Calculations with PBEsol in GPAW 26.7.0 give the electron affinity, ionisation energy, band gap and mean nearest-neighbour distance of the 11 sheets that contain oxygen collected in the table.

```
crystal    electron affinity (eV)  ionisation energy (eV)  band gap (eV)  mean nearest-neighbour distance (Å)
Bi2BrClO2                    4.72                     7.2           2.48                               2.5718
Pb4S3O                       3.10                     3.9           0.81                               2.5689
YClO                         2.29                     7.3           5.01                               2.4684
SrO                          1.19                     3.3           2.13                               2.4463
Sn3Se3S2O                    4.99                     6.1           1.13                               2.4186
Pb4SO3                       2.76                     4.3           1.51                               2.3598
As2BrClO2                    4.21                     7.0           2.81                               2.0968
CdSbO3                       5.90                     6.2           0.26                               2.0033
ZnTeO4                       6.05                     8.1           2.07                               1.8936
CdAsO3                       6.17                     7.3           1.13                               1.8593
CdPO3                        6.03                     7.6           1.59                               1.7223
```

No crystal in the table exceeds CdAsO3 in electron affinity, which reaches 6.17 eV there, and none falls below SrO, at 1.19 eV. On the whole, the mean nearest-neighbour distance is smaller where the electron affinity is larger, though the tendency is not without exceptions. An exception is Bi2BrClO2: its electron affinity is larger than that of SrO (4.72 eV against 1.19 eV), yet its mean nearest-neighbour distance is larger (2.5718 Å against 2.4463 Å). Another counter-example is provided by Sn3Se3S2O and As2BrClO2. Of the two, Sn3Se3S2O has the larger electron affinity (4.99 eV against 4.21 eV), but its mean nearest-neighbour distance (2.4186 Å) is larger than that of As2BrClO2 (2.0968 Å).